The density of states near the Fermi level and volume per atom of crystals with the zinc-blende structure

Below, the density of states near the Fermi level and volume per atom of 10 crystals with the zinc-blende structure are shown. These values were obtained from rSCAN calculations in GPAW 26.7.0.

| crystal | DOS within 0.2 eV of the Fermi level (states/eV per atom) | volume per atom (Å³) |
|---|---|---|
| CuO | 1.134 | 11.2 |
| WN | 0.872 | 12.4 |
| NiO | 0.737 | 10.9 |
| InGe | 0.659 | 28.9 |
| GaGe | 0.570 | 23.5 |
| BiSb | 0.471 | 44.9 |
| PtGe | 0.409 | 21.6 |
| GePb | 0.142 | 31.9 |
| GaBi | 0.057 | 32.0 |
| GeSn | 0.014 | 28.7 |

At the top of the range in volume per atom stands BiSb, with 44.9 Å³. At the bottom stands NiO, with 10.9 Å³. In most cases, a larger volume per atom goes with a lower density of states near the Fermi level. Exceptions may occur. One exception is BiSb compared with GeSn: BiSb has the larger volume per atom of the two (44.9 Å³ against 28.7 Å³), yet its density of states near the Fermi level is higher (0.471 states/eV per atom against 0.014 states/eV per atom). InGe and GeSn have nearly the same volume per atom: 28.9 Å³ and 28.7 Å³. Their density of states near the Fermi level differs clearly, 0.659 states/eV per atom against 0.014 states/eV per atom.